# Outward shift of the neighbours and defect formation energy of point defects in crystals that contain silicon

The values in the following table are the outward shift of the neighbours and defect formation energy of 17 point defects in crystals that contain silicon. I obtained them from SevenNet-0 calculations carried out in SevenNet 0.13.0.

```
crystal	crystal structure	defect	mean outward shift of neighbours (Å)	defect formation energy (eV)
Si2Sn3	R-3m	Si vacancy (next to 4 Sn), cell of 29 atoms	-0.47	0.2
Si2SnC3	P3m1	C-on-Si antisite (site 2 of 2), cell of 54 atoms	-0.26	4.8
SiO2	P1	O vacancy (site 4 of 8), cell of 23 atoms	-0.24	5.7
CaSi2	P4_332	Si vacancy, cell of 23 atoms	-0.18	0.3
Si3Sn	P3m1	Si-on-Sn antisite, cell of 36 atoms	-0.18	-0.6
Si15Ge	Amm2	Si vacancy (site 3 of 11), cell of 31 atoms	-0.18	2.3
Si3Ge3N8	Pm	N vacancy (site 4 of 8), cell of 27 atoms	-0.17	2.0
Si3GeSn2N8	C2	Ge-on-Sn antisite, cell of 28 atoms	-0.16	-0.7
Si2GeN4	Pm	N vacancy (site 5 of 8), cell of 27 atoms	-0.12	4.1
CoPt3Si4	Pm	Pt vacancy (site 2 of 3), cell of 31 atoms	-0.11	1.7
Y3Si2F	P-4m2	Y vacancy (16-fold site), cell of 23 atoms	-0.11	2.5
Si7Ge3	R3m	Si-on-Ge antisite (site 3 of 3), cell of 30 atoms	-0.05	0.0
WSiGe	Pm	W vacancy (site 4 of 4), cell of 23 atoms	-0.02	1.3
PdPtSi	I-4m2	Pt-on-Si antisite, +3% biaxial strain in the (001) plane, cell of 24 atoms	0.13	3.0
Si5GeC6	P3m1	Si vacancy (site 3 of 5), cell of 47 atoms	0.14	8.2
Li2SiO3	Cmc2_1	Li vacancy, cell of 47 atoms	0.17	4.7
SiC	P6_3mc	Si-on-C antisite (site 2 of 2), cell of 32 atoms	0.31	3.8
```

The largest outward shift of the neighbours in the table belongs to the Si-on-C antisite in SiC (0.31 Å), the smallest to the Si vacancy in Si2Sn3 (-0.47 Å). In this table the defect formation energy and the outward shift of the neighbours show no clear relation. Among the crystals that contain tin, 4 in all, the outward shift of the neighbours averages -0.27 Å. The remaining crystals average -0.03 Å. The defects are neutral, and their energies are for atoms exchanged with the pure elements.